**Crystals that contain sodium: elastic constant C12 and Poisson's ratio**

We calculated elastic constant C12 and Poisson's ratio for 9 crystals that contain sodium. The runs used PET-OMAD-S in UPET. Results are in the table. Mean atomic mass comes from the chemical formula, not from the calculations.

```
crystal    structure  C12 (GPa)  Poisson's ratio  mean atomic mass (u)
NaPt4Sb2        R-3m        116           0.3860                 149.5
BaNaAs         P-6m2         37           0.3171                  78.4
NaZn3     Cu3Au type         23           0.2155                  54.8
Cs2NaYF6       Fm-3m         23           0.2729                  49.2
Na3Sb       P6_3/mmc         14           0.2312                  47.7
Na3PSe3        P2_13         14           0.2784                  48.1
NaReO4        I4_1/a         11           0.3021                  45.5
Na2Se          Pn-3m         11           0.1659                  41.7
Na3VTe4        P-43m          3           0.3973                  78.8
```

The trend is positive. Crystals whose Poisson's ratio is higher usually show a higher mean atomic mass. NaReO4 and NaZn3 go against this. NaReO4 has the higher Poisson's ratio (0.3021 against 0.2155), yet its mean atomic mass is lower: 45.5 u against 54.8 u. Na3VTe4 has the highest Poisson's ratio in the table, at 0.3973. Na2Se has the lowest, at 0.1659.